We calculate the minimum direct gaps of 11 crystals of three elements. We use revTPSS and run the calculations in VASP. The table below shows the results. All structures are first relaxed with PBEsol. Only then do we compute the values. The formula fixes the mean atomic mass. The calculations do not produce it.

| crystal | structure | mean atomic mass (u) | minimum direct gap (eV) |
|---|---|---|---|
| ScNbO4 | P-4m2 | 34 | 2.2 |
| CsKH2 | R-3m | 44 | 3.0 |
| TaNbO5 | Pmn2_1 | 51 | 2.8 |
| CsRbH2 | R-3m | 55 | 3.0 |
| AlIn2P3 | Imm2 | 58 | 1.5 |
| Zr3HfS8 | P-4m2 | 59 | 0.9 |
| LiInSe2 | I-42d | 70 | 1.9 |
| HfSnS4 | Pmmn | 71 | 1.0 |
| Zn2TeS | R3m | 73 | 0.5 |
| Ca4Te3Se | Pm-3m | 78 | 1.6 |
| ZnCd3Se4 | P3m1 | 90 | 0.9 |

The mean minimum direct gap is 0.8 eV for the 3 crystals that contain sulfur and 2.1 eV for all others. The mean atomic mass and the minimum direct gap tend to move in opposite directions. A higher mean atomic mass usually goes with a smaller minimum direct gap. An exception is Ca4Te3Se against Zr3HfS8: Ca4Te3Se has the higher mean atomic mass of the two (78 u against 59 u), yet its minimum direct gap of 1.6 eV is larger than that of Zr3HfS8 (0.9 eV).